# Defect formation energy and outward shift of the neighbours for a set of zinc vacancies

Calculated defect formation energy and outward shift of the neighbours are given for 16 zinc vacancies, using PBE as implemented in the unnamed plane-wave code.

| crystal | crystal structure | defect | defect formation energy (eV) | mean outward shift of neighbours (Å) |
|---|---|---|---|---|
| ZnCd3O4 | P-43m | Zn vacancy, cell of 31 atoms | 5.5 | 0.49 |
| Zn5Cd2O7 | R3m | Zn vacancy (site 2 of 5), cell of 41 atoms | 5.4 | 0.30 |
| MgZn5O6 | Cm | Zn vacancy (site 2 of 5), cell of 35 atoms | 5.4 | 0.26 |
| MgZnO2 | P3m1 | Zn vacancy, cell of 35 atoms | 5.5 | 0.26 |
| Mg2Zn3O5 | R3m | Zn vacancy (site 2 of 3), cell of 29 atoms | 5.3 | 0.24 |
| ZnO | zinc blende | Zn vacancy, cell of 31 atoms | 2.4 | 0.21 |
| Zn6CdO7 | C2/m | Zn vacancy (site 2 of 3), cell of 41 atoms | 3.7 | 0.18 |
| Mg4Zn3O7 | C2/m | Zn vacancy (site 2 of 2), cell of 55 atoms | 3.9 | 0.14 |
| CaZnPI | R3m | Zn vacancy, cell of 27 atoms | 2.7 | 0.13 |
| MgZn2S3 | R3m | Zn vacancy (site 2 of 4), cell of 35 atoms | 4.3 | 0.09 |
| Mg2ZnCdTe4 | P1 | Zn vacancy (site 1 of 2), cell of 31 atoms | 2.7 | -0.04 |
| ZnCd3Se3S | R3m | Zn vacancy, cell of 31 atoms | 3.5 | -0.05 |
| ZnCdTe2 | R3m | Zn vacancy, cell of 27 atoms | 2.4 | -0.08 |
| MgZn2Te3 | Pmm2 | Zn vacancy (site 2 of 3), cell of 23 atoms | 2.5 | -0.14 |
| ZnTe | zinc blende | Zn vacancy, cell of 31 atoms | 2.3 | -0.15 |
| Zn5TeSe3S | Imm2 | Zn vacancy (site 2 of 5), cell of 29 atoms | 2.2 | -0.23 |

Outward shifts of the neighbours range from -0.23 Å for the Zn vacancy in Zn5TeSe3S to 0.49 Å for the Zn vacancy in ZnCd3O4. In general, outward shift of the neighbours and defect formation energy rise together in this set. Compared with the Zn vacancy in ZnCd3Se3S, the Zn vacancy in ZnO has a larger outward shift of the neighbours (0.21 Å versus -0.05 Å) and yet a lower defect formation energy (2.4 eV versus 3.5 eV). Crystals that contain tellurium (5 in total) have a mean outward shift of the neighbours of -0.13 Å, against 0.20 Å for the others. The defects considered are neutral. Their energies are given for atoms exchanged with the pure elements.